## Calculated mean nearest-neighbour distance and surface energy for films with (100) faces

The table below lists mean nearest-neighbour distance and surface energy for 12 films with (100) faces, calculated with PW91 in SIESTA 5.4.2.

```
crystal         crystal structure    film  mean nearest-neighbour distance (Å)  surface energy (J/m²)
TiW4(100)                    C2/m  12.8 Å                               2.6404                    3.5
HfTiN(100)                 Pmn2_1   7.9 Å                               2.0692                    2.5
Ni3Mo(100)                   Pmmn   4.2 Å                               2.4173                    2.4
TiCu(100)                  P4/nmm   7.8 Å                               2.5720                    2.3
TiPdSi2(100)               Pmn2_1   7.8 Å                               2.5099                    1.1
Al2CuAg(100)                 Imm2   7.3 Å                               2.6052                    1.0
CuAu3Sn4(100)                C2/m  11.0 Å                               2.7077                    0.9
Al2O3(100)                   C2/m  11.6 Å                               1.8050                    0.8
LaCuSbO(100)               P4/nmm   6.1 Å                               2.4396                    0.8
Li2NiAuO4(100)              I-4m2   4.3 Å                               1.9482                    0.5
SnSb(100)                  P4/mmm   9.3 Å                               3.0261                    0.3
MgZnTe2(100)               Pmn2_1   6.7 Å                               2.6890                    0.3
```

Values of mean nearest-neighbour distance range from 1.8050 Å for Al2O3(100) to 3.0261 Å for SnSb(100). In this table, surface energy and mean nearest-neighbour distance show no clear relation.